The table gives density and formation energy for 9 crystals that contain silver, calculated with WC in Quantum ESPRESSO.

| crystal | structure | density (g/cm³) | formation energy (eV/atom) |
|---|---|---|---|
| K2GaAgF6 | Fm-3m | 4.0 | -2.3813 |
| AgPO3 | R3m | 4.6 | -1.1894 |
| Cs2RbAgF6 | Fm-3m | 4.6 | -2.1122 |
| AgAsO3 | R3m | 5.5 | -0.4131 |
| ScAgTeS | Pmm2 | 5.8 | -0.9371 |
| InAgI2 | I4/mcm | 6.3 | -0.4427 |
| MgScAg2 | Heusler | 6.4 | -0.3199 |
| ScInAg2 | Heusler | 8.3 | -0.3663 |
| AgRe2 | Fmmm | 17.1 | 0.4629 |

At the ends of the formation energy range stand K2GaAgF6, with -2.3813 eV/atom, and AgRe2, with 0.4629 eV/atom. Formation energy and density tend to rise together in this table. The tendency fails for AgAsO3 and ScAgTeS: formation energy -0.4131 eV/atom against -0.9371 eV/atom, density 5.5 g/cm³ against 5.8 g/cm³. The crystal with the higher formation energy, AgAsO3, has the lower density.